# Computed band gap and electronic permittivity of crystals that contain nitrogen

The table lists the band gap and electronic permittivity of 8 crystals that contain nitrogen. All values were calculated with AM05 in VASP. Before these calculations, all structures were relaxed with PBEsol.

```
crystal	structure	band gap (eV)	electronic relative permittivity
BN	wurtzite	4.96	4.635
Al2BN3	P6_3mc	4.26	4.797
Al2GaN3	P6_3mc	3.24	4.898
ScAl2N3	P6_3mc	3.20	5.521
B2AsN	Cm	1.85	8.446
Mg3SiGe2P3N3	P31m	1.47	7.673
MgGePN	P3m1	1.37	7.882
Al2InN3	P6_3mc	1.33	5.573
```

Where the electronic permittivity was higher, the band gap was mostly smaller. B2AsN and Al2InN3 did not fit this. The electronic permittivity of B2AsN was higher (8.446 against 5.573), but its band gap, 1.85 eV, was larger than the 1.33 eV of Al2InN3. ScAl2N3 and Al2InN3 showed that a similar electronic permittivity (5.521 against 5.573) need not mean a similar band gap: they had 3.20 eV and 1.33 eV. B2AsN came out with the highest electronic permittivity (8.446), while BN had the lowest (4.635). Of the crystals in the table, 4 contain aluminium. Their mean electronic permittivity was 5.197, against 7.159 for the others.